The table below lists the formation energy and mean nearest-neighbour distance of 14 crystals of space group Immm, all calculated with SevenNet-l3i5 in SevenNet 0.13.0.

```
crystal    formation energy (eV/atom)  mean nearest-neighbour distance (Å)
Sn3PbSeS3                     -0.4425                               2.9459
Pd3Pt2                        -0.0436                               2.7756
Hf2TiSe6                      -0.9310                               2.7542
Hf2TiS6                       -1.1634                               2.5941
VNi2                          -0.2607                               2.5202
Cs2CdClF3                     -2.2752                               2.5101
Zr2TiO6                       -3.0834                               2.1430
Ti2TaN3                       -1.5256                               2.1408
Hf2GeO6                       -2.6202                               2.1366
Hf2TiO6                       -3.2133                               2.1363
Hf3SnO8                       -3.0493                               2.0931
GeSn3O8                       -1.6039                               1.9914
Ti3GeO8                       -2.6529                               1.9352
Si3GeO8                       -2.3451                               1.7868
```

Crystals with a larger mean nearest-neighbour distance tend to have a higher formation energy as well, though there are exceptions. Exceptions exist. For Zr2TiO6, the mean nearest-neighbour distance is 2.1430 Å and the formation energy -3.0834 eV/atom, for GeSn3O8 they are 1.9914 Å and -1.6039 eV/atom, so the mean nearest-neighbour distance of Zr2TiO6 is larger while its formation energy is lower.

Hf2TiO6 also breaks the pattern relative to Si3GeO8. With 2.1363 Å, its mean nearest-neighbour distance is larger than the 1.7868 Å of Si3GeO8, while its formation energy is lower, at -3.2133 eV/atom compared with -2.3451 eV/atom. Despite nearly matching mean nearest-neighbour distance (2.5202 Å for VNi2, 2.5101 Å for Cs2CdClF3), the two differ clearly in formation energy, with -0.2607 eV/atom and -2.2752 eV/atom. Of the crystals listed, 7 contain oxygen. Their mean formation energy is -2.6526 eV/atom, while the others have a mean of -0.9489 eV/atom. At the top end of the formation energy range sits Pd3Pt2 with -0.0436 eV/atom, and at the bottom end sits Hf2TiO6 with -3.2133 eV/atom.